## Calculated maximum zone-centre phonon frequency without LO shift, elastic constant C12 and estimated Vickers hardness for crystals of space group R3m

The table below lists the maximum zone-centre phonon frequency without LO shift, elastic constant C12 and estimated Vickers hardness of 8 crystals of space group R3m. All values were calculated with PET-OMAD-S in UPET.

| crystal | max. phonon at Γ, no LO shift (cm⁻¹) | C12 (GPa) | estimated Vickers hardness (GPa) |
|---|---|---|---|
| B5P3N2 | 993 | 110.8 | 22.9 |
| AlIn4N5 | 737 | 99.4 | 8.3 |
| Si9C | 731 | 59.0 | 8.0 |
| Si8GeSn | 478 | 50.0 | 6.2 |
| Al3BAs4 | 619 | 49.5 | 6.1 |
| GaIn3As3P | 313 | 38.9 | 4.1 |
| GaIn4SbAs4 | 241 | 34.8 | 3.9 |
| AlIn6Sb7 | 305 | 27.6 | 3.2 |

The maximum zone-centre phonon frequency without LO shift and the estimated Vickers hardness tend to go together here. Where the maximum zone-centre phonon frequency without LO shift is higher, the estimated Vickers hardness is mostly higher as well. One exception is Al3BAs4. Its maximum zone-centre phonon frequency without LO shift is higher than that of Si8GeSn (619 cm⁻¹ against 478 cm⁻¹), yet its estimated Vickers hardness is lower (6.1 GPa against 6.2 GPa).

Among these crystals the maximum zone-centre phonon frequency without LO shift is highest for B5P3N2 and lowest for GaIn4SbAs4, with values of 993 cm⁻¹ and 241 cm⁻¹. The 4 crystals that contain indium have a mean maximum zone-centre phonon frequency without LO shift of 399 cm⁻¹. For the others the mean is 705 cm⁻¹.